Crystals that contain indium: calculated band gap and effective electron mass

Using VASP at the TPSS level, we have calculated the band gap and effective electron mass of 9 crystals that contain indium. The results are collected in the table below. The geometries used here were obtained from earlier relaxations with PBE. The mean atomic mass is not a calculated quantity but follows directly from the chemical formula. Calculations of this sort leave open whether every crystal here can be made, and some remain purely theoretical.

| crystal | band gap (eV) | electron mass (mₑ) | mean atomic mass (u) |
|---|---|---|---|
| La2InBiO6 (P-6m2) | 1.393 | 0.691 | 70 |
| AlIn2Cu3O6 (C2/m) | 0.547 | 0.498 | 45 |
| Y2InN3 (P-3m1) | 1.333 | 0.414 | 56 |
| ScInO3 (R32) | 2.834 | 0.338 | 42 |
| CsInSO (Pmm2) | 0.552 | 0.323 | 74 |
| ScAl2InN4 (Aem2) | 2.195 | 0.276 | 34 |
| AlInO3 (R32) | 2.396 | 0.248 | 38 |
| ScIn3O6 (R-3) | 1.958 | 0.245 | 49 |
| Al4GaInN6 (Cm) | 2.225 | 0.232 | 31 |

In broad terms, the mean atomic mass tends to be lower where the band gap is larger. Comparing La2InBiO6 with AlIn2Cu3O6 illustrates a departure from the trend. With a band gap of 1.393 eV against 0.547 eV, La2InBiO6 might be expected to follow the pattern, yet its mean atomic mass of 70 u is higher than the 45 u found for AlIn2Cu3O6. Values of the band gap range from 0.547 eV for AlIn2Cu3O6 to 2.834 eV for ScInO3.